Calculations with PBEsol in GPAW supplied the density, density of states near the Fermi level and mean nearest-neighbour distance for the 16 crystals that contain titanium listed here.

```
crystal     structure  density (g/cm³)  DOS within 0.2 eV of the Fermi level (states/eV per atom)  mean nearest-neighbour distance (Å)
Li4TiNb3        Im-3m            4.920                                                       0.54                               2.6879
TiMoSi4          Amm2            5.103                                                       0.63                               2.4921
Ti2CO            R-3m            5.234                                                       0.41                               2.1125
Ti6SiSnB          P-6            5.367                                                       0.61                               2.4962
Ti2NiSe2S2         Cm            5.437                                                       0.38                               2.3854
TiGeSnC          P3m1            5.740                                                       0.69                               2.1802
Ti2WSiC4         P3m1            6.057                                                       0.33                               1.9572
ZrTi3N4         P-6m2            6.075                                                       0.33                               2.1413
TiNiSiGe           Pm            6.168                                                       0.60                               2.4133
Zr3TiN4        I4/mmm            6.992                                                       0.36                               2.2189
Ti2PdWSi4          Pm            7.171                                                       0.66                               2.4317
TiGeSb         P4/nmm            7.327                                                       0.44                               2.7166
Zr6TiTe2        P-62m            7.390                                                       0.81                               2.8359
HfTiSiN           R3m            8.200                                                       0.55                               2.2703
HfTi2CN2        P-3m1            8.422                                                       0.33                               2.1675
Hf2TiC2O       I4/mmm           10.745                                                       0.32                               2.1754
```

As a rule, though not without exceptions, the mean nearest-neighbour distance rises with the density of states near the Fermi level. The tendency does not hold everywhere. For TiGeSnC, the density of states near the Fermi level is 0.69 states/eV per atom, above the 0.44 states/eV per atom of TiGeSb, but the mean nearest-neighbour distance of TiGeSnC, 2.1802 Å, is smaller than that of TiGeSb, 2.7166 Å. Separating out the 4 crystals that contain nitrogen gives an average density of states near the Fermi level of 0.39 states/eV per atom for this group and 0.54 states/eV per atom for all others.